**Calculated lattice parameter c and maximum zone-centre phonon frequency without LO shift for crystals of the NiAs type**

For 9 crystals of the NiAs type, lattice parameter c and maximum zone-centre phonon frequency without LO shift were calculated with SevenNet-0, using SevenNet 0.13.0. The results are collected below.

<table>
<tr><th>crystal</th><th>c (Å)</th><th>max. phonon at Γ, no LO shift (cm⁻¹)</th></tr>
<tr><td>PdTe</td><td>5.9691</td><td>101.5</td></tr>
<tr><td>ZrN</td><td>5.8216</td><td>377.1</td></tr>
<tr><td>FePd</td><td>8.5415</td><td>235.7</td></tr>
<tr><td>CoCu</td><td>8.4980</td><td>248.4</td></tr>
<tr><td>TaS</td><td>6.7508</td><td>332.7</td></tr>
<tr><td>NiAs</td><td>5.0312</td><td>199.0</td></tr>
<tr><td>CoS</td><td>5.1716</td><td>309.3</td></tr>
<tr><td>VS</td><td>6.1418</td><td>373.1</td></tr>
<tr><td>TiS</td><td>6.4307</td><td>391.0</td></tr>
</table>

The maximum zone-centre phonon frequency without LO shift ranges from 101.5 cm⁻¹ for PdTe to 391.0 cm⁻¹ for TiS. Across these crystals, the lattice parameter c varies without a clear dependence on the maximum zone-centre phonon frequency without LO shift. Crystals that contain sulfur, 4 in number, average 351.5 cm⁻¹ in maximum zone-centre phonon frequency without LO shift, compared with 232.3 cm⁻¹ for the rest.